# Gap between filled and empty levels, substitution energy and change in volume per atom in point defects in crystals that contain silicon

The table lists the gap between filled and empty levels, substitution energy and change in volume per atom of 9 point defects in crystals that contain silicon, calculated with r2SCAN in the unnamed plane-wave code.

```
crystal,crystal structure,defect,gap between filled and empty levels (eV),substitution energy (eV),change in volume (%)
Ca2SiO4,I4/mmm,"Se-doped, cell of 35 atoms",4.51,8.0,8.490
MgSiN2,Pna2_1,"Cl-doped, cell of 32 atoms",1.50,5.6,5.726
ZnAg2SiO4,Pc,"Au-doped, cell of 32 atoms",0.15,4.4,1.624
SrSiO3,C2/c,"S-doped, cell of 30 atoms",4.73,3.2,4.934
K6Si2O7,P2_1/c,"F-doped, cell of 30 atoms",0.00,1.5,5.327
CdAg2SiS4,Pmn2_1,"Cl-doped, cell of 32 atoms",0.00,1.3,3.012
Si2Ge3Sn,Cm,"Sb-doped, cell of 36 atoms",0.00,0.9,1.255
Ba2SiTe4,P2_1/m,"Sr-doped, cell of 28 atoms",1.47,0.6,-0.923
RuSi,P2_13,"Tc-doped, cell of 32 atoms",0.00,0.4,0.175
```

At 8.490 %, the change in volume per atom of Se-doped Ca2SiO4 is the largest in the table. At -0.923 %, that of Sr-doped Ba2SiTe4 is the smallest. Change in volume per atom and substitution energy mostly change together, with larger changes in volume per atom going along with higher substitution energies. The trend does not always hold. F-doped K6Si2O7 has a larger change in volume per atom than Au-doped ZnAg2SiO4 (5.327 % against 1.624 %), yet its substitution energy is lower: 1.5 eV compared with 4.4 eV. Averaged over the 4 crystals that contain oxygen, the change in volume per atom is 5.094 %. For the remaining crystals it is 1.849 %.

The energies refer to neutral defects and to atoms taken from or returned to the pure elements.